## Density, mean nearest-neighbour distance and formation energy of crystals that contain lanthanum

The density, mean nearest-neighbour distance and formation energy of 14 crystals that contain lanthanum were calculated with PBEsol in the unnamed plane-wave code and are tabulated below.

```
crystal,structure,density (g/cm³),mean nearest-neighbour distance (Å),formation energy (eV/atom)
LaScSi,I4/mmm,4.8,2.96,-0.64
La2I2NCl,P-4m2,5.7,2.95,-1.42
LaNiBi,half-Heusler,9.3,2.87,-0.70
LaGa3Pd2,P6/mmm,8.7,2.72,-0.79
La3AlO,Pm-3m,6.2,2.69,-1.37
La2YO2,I4/mmm,4.7,2.68,-2.08
La4TeSO4,Cmmm,6.3,2.57,-3.07
LaGa6,Pm-3m,4.7,2.55,0.28
La2LuYO6,Pm,7.4,2.25,-3.50
LaInO3,R-3c,7.2,2.18,-2.53
LaYSc2O6,P4/mmm,5.4,2.15,-3.28
La2LuAlO6,P4/mmm,7.5,2.09,-3.22
LaGaO3,Imma,7.3,2.05,-2.77
LaYGa2O6,R32,6.8,2.03,-2.75
```

Among these crystals the mean nearest-neighbour distance is largest for LaScSi (2.96 Å) and smallest for LaYGa2O6 (2.03 Å). Formation energy and mean nearest-neighbour distance tend to rise together, a higher formation energy mostly going with a larger mean nearest-neighbour distance. Although the formation energy of LaGa6 is higher than that of La2I2NCl (0.28 eV/atom against -1.42 eV/atom), its mean nearest-neighbour distance is smaller (2.55 Å against 2.95 Å). Some of these crystals exist only on paper, and calculations of this kind cannot show whether all of them can be made.